Calculated mean nearest-neighbour distance, Fermi velocity and net spin moment per atom of crystals of space group R3m

The mean nearest-neighbour distance, Fermi velocity and net spin moment per atom of the 13 crystals of space group R3m in the following table are calculated values, obtained with PBE as implemented in GPAW 26.7.0.

```
crystal  mean nearest-neighbour distance (Å)  mean Fermi velocity (×10⁵ m/s)  net moment per atom (μB)
CdCoO2                                2.0191                            1.43                      0.76
FeAuSe2                               2.4309                            2.16                      0.95
CrNiTe2                               2.5329                            3.57                      0.71
NbCrCN                                2.0997                            3.98                      0.48
AlCoAg                                2.5453                            3.32                      0.39
CrCdTe2                               2.7444                            3.33                      1.00
NaVS2                                 2.5562                            0.77                      0.50
CrTlS2                                2.5851                            2.69                      0.70
CaNiPI                                2.6520                            2.33                      0.08
MnCrTe2                               2.7138                            3.48                      2.25
VGe2Pb                                2.6798                            3.18                      0.58
HfCrCN                                2.1594                            3.24                      0.61
MgMnAs2                               2.4151                            4.48                      0.75
```

Across these entries, the Fermi velocity does not follow the net spin moment per atom in any recognizable way. Among the entries, MnCrTe2 has the largest net spin moment per atom at 2.25 μB, while CaNiPI has the smallest, at 0.08 μB.

Averaged over the 3 entries that contain tellurium, the net spin moment per atom is 1.32 μB, compared with 0.58 μB for the rest. CdCoO2 and MgMnAs2 have nearly the same net spin moment per atom, 0.76 μB and 0.75 μB, but clearly different values of the Fermi velocity, 1.43 ×10⁵ m/s and 4.48 ×10⁵ m/s.